Calculated density, mean nearest-neighbour distance and formation energy of crystals of two elements

This section records the density, mean nearest-neighbour distance and formation energy calculated for 9 crystals of two elements. All values came from SevenNet-l3i5 calculations carried out in SevenNet.

```
crystal  structure  density (g/cm³)  mean nearest-neighbour distance (Å)  formation energy (eV/atom)
Pt2Si         Pnma           15.325                               2.4170                      -0.635
Ta2Si       I4/mcm           13.270                               2.6139                      -0.561
CoRh          Imma           10.754                               2.5769                       0.100
CoSn     CsCl type            9.392                               2.7324                       0.097
PbO2        rutile            9.028                               2.1907                      -0.826
TiMn2     P6_3/mmc            6.896                               2.4728                      -0.346
ZrH2      fluorite            5.526                               2.0877                      -0.534
LaAl3     P6_3/mmc            4.086                               2.8964                      -0.475
SiO2         Fd-3m            1.923                               1.6150                      -2.787
```

Of the crystals in the table, CoRh had the highest formation energy, at 0.100 eV/atom, and SiO2 the lowest, at -2.787 eV/atom. A larger mean nearest-neighbour distance was usually found in the crystals whose formation energy was higher. This tendency did not hold for CoRh and LaAl3. Although CoRh had the higher formation energy (0.100 eV/atom against -0.475 eV/atom), its mean nearest-neighbour distance of 2.5769 Å was smaller than the 2.8964 Å of LaAl3. Splitting the table gave a mean formation energy of -1.328 eV/atom for the 3 crystals that contain silicon and of -0.331 eV/atom for the others.